Calculated density and mean nearest-neighbour distance of crystals of space group Pm

For 17 crystals of space group Pm, we report the density and mean nearest-neighbour distance as obtained from calculations with PBE, run in SIESTA 5.4.2. The mean atomic mass is included for reference and comes from the formula, not from the calculations.

| crystal | density (g/cm³) | mean nearest-neighbour distance (Å) | mean atomic mass (u) |
|---|---|---|---|
| Mg3CdCo2Te6 | 4.64 | 2.70 | 89.1 |
| Al2Ga2Sb3As | 4.55 | 2.61 | 79.2 |
| Al2Ga2Sb3P | 4.36 | 2.56 | 73.7 |
| Ti3IrSi4 | 6.35 | 2.50 | 56.0 |
| Al2Ga6Sb2AsP5 | 4.12 | 2.45 | 59.1 |
| Co2Ag2SiGe3 | 7.64 | 2.42 | 72.4 |
| Ni3PtSiGe3 | 8.95 | 2.39 | 77.1 |
| Ta4Ge3C | 11.93 | 2.38 | 119.2 |
| Al2Ga2Sb3N | 4.75 | 2.33 | 71.6 |
| Si5GeP8 | 2.62 | 2.27 | 32.9 |
| Al4SbAs2N | 3.88 | 2.24 | 49.2 |
| ZrTi2Pb3O9 | 7.62 | 2.04 | 63.5 |
| CdCu3O4 | 6.05 | 1.98 | 45.9 |
| TaNbSb2O10 | 5.52 | 1.95 | 48.4 |
| HfGe2N4 | 6.26 | 1.90 | 54.3 |
| Si3Ge3N8 | 4.16 | 1.79 | 29.6 |
| ZnBe3SeO3 | 4.05 | 1.75 | 27.4 |

Among the crystals listed, the largest mean nearest-neighbour distance belongs to Mg3CdCo2Te6 (2.70 Å) and the smallest mean nearest-neighbour distance to ZnBe3SeO3 (1.75 Å). In general, the mean atomic mass follows the mean nearest-neighbour distance: where the mean nearest-neighbour distance is larger, the mean atomic mass is usually higher too. Set against Ta4Ge3C, Al2Ga2Sb3P breaks the pattern: with 2.56 Å its mean nearest-neighbour distance is larger than the 2.38 Å of Ta4Ge3C, but with 73.7 u its mean atomic mass is lower than the 119.2 u of Ta4Ge3C. In the series Al2Ga2Sb3N 2.33 Å, Al2Ga2Sb3P 2.56 Å, Al2Ga2Sb3As 2.61 Å, where only one element changes as it moves down its group, the mean nearest-neighbour distance rises at every step.

Whether every crystal in this set can be made is not something these calculations reveal, and some of the structures exist only on paper.